The table below lists minimum direct gaps for 15 crystals of three elements, calculated with LDA in Quantum ESPRESSO. The structures used were those relaxed previously with PBE, a separate method. Unlike the other columns, the mean atomic mass was not calculated but derived from the formula.

| crystal | minimum direct gap (eV) | mean atomic mass (u) |
|---|---|---|
| InCuO2 (P6_3/mmc) | 0.54 | 53 |
| Sc5AlN6 (P31m) | 0.66 | 28 |
| AlB2P3 (Cmc2_1) | 1.15 | 24 |
| VAg3O4 (C2/c) | 1.18 | 55 |
| KNa2S3 (Amm2) | 1.46 | 30 |
| Li2PdO2 (Immm) | 1.61 | 30 |
| SrTiO3 (P6_3/mmc) | 1.72 | 37 |
| InNO4 (P3_221) | 1.77 | 32 |
| Sc2GaN3 (P-3m1) | 1.91 | 34 |
| Na5ICl4 (P4/mmm) | 2.49 | 38 |
| Na3NbO8 (I-42m) | 2.62 | 24 |
| ZrTi3O8 (Amm2) | 2.99 | 30 |
| Cs2IF (R-3m) | 3.18 | 103 |
| BaCaF4 (R-3m) | 6.19 | 42 |
| SrCaF4 (R-3m) | 6.55 | 34 |

Within this set, the mean atomic mass gives no clear indication of the minimum direct gap. A mean minimum direct gap of 5.31 eV is found for the 3 crystals that contain fluorine, and one of 1.68 eV for the others.